# Crystals of space group R-3: density, lattice parameter a and band gap

For 8 crystals of space group R-3 I ran r2SCAN-L calculations in VASP to get the density, lattice parameter a and band gap. The values are in the table. Unlike the other columns, the mean atomic mass is not computed but read off the formula.

```
crystal    density (g/cm³)  a (Å)  mean atomic mass (u)  band gap (eV)
LiAlC2O6              2.96   4.53                  15.4           4.93
KAlC2O6               2.72   4.71                  18.6           4.90
RbAlC2O6              3.18   4.72                  23.2           4.88
CsAlC2O6              3.55   4.73                  28.0           4.85
ZnSiO3                5.17   4.77                  28.3           4.13
ZnGeO3                6.15   5.00                  37.2           2.57
ZnSnO3                6.66   5.33                  46.4           1.71
Ba2LaTaO6             7.08   6.16                  69.1           3.88
```

The order by mean atomic mass and the order by lattice parameter a are identical, with no exception. The lattice parameter a of Ba2LaTaO6, 6.16 Å, is the largest lattice parameter a here, while that of LiAlC2O6, 4.53 Å, is the smallest lattice parameter a.